### Worked example: transverse speed of sound, bulk modulus, volume per atom and density for crystals that contain selenium

The transverse speed of sound, bulk modulus, volume per atom and density of 11 crystals that contain selenium are given below. These values come from calculations with Stillinger-Weber in LAMMPS.

```
crystal             transverse speed of sound (km/s)  bulk modulus (GPa)  volume per atom (Å³)  density (g/cm³)
ZnHg5Te3Se3 (Cm)                                1.50                49.7                  29.9              7.8
CdHg2Se2S (Cmc2_1)                              1.85                56.0                  27.0              7.2
Cd3HgTeSe3 (P3m1)                               1.95                49.1                  29.1              6.4
Cd3Te2Se (I-4m2)                                1.97                45.9                  31.8              5.8
ZnCd2HgSe4 (Pm)                                 2.09                56.6                  26.5              6.3
Cd6Te3Se2S (Pm)                                 2.09                48.0                  30.2              5.7
Cd2HgSe2S (I-4m2)                               2.15                55.3                  26.9              6.3
ZnCd4Te2Se2S (Cm)                               2.16                53.2                  28.3              5.6
Cd5TeSe4 (I-4m2)                                2.19                50.4                  28.9              5.8
ZnCd3TeSe2S (Amm2)                              2.30                57.7                  27.0              5.5
Cd2SeS (P-4m2)                                  2.60                57.2                  26.2              5.3
```

Next we compare the transverse speed of sound with the density. Crystals with a higher transverse speed of sound mostly have a lower density. An exception to the trend: Cd2HgSe2S has a higher transverse speed of sound than Cd3Te2Se (2.15 km/s against 1.97 km/s), but a higher density (6.3 g/cm³ against 5.8 g/cm³).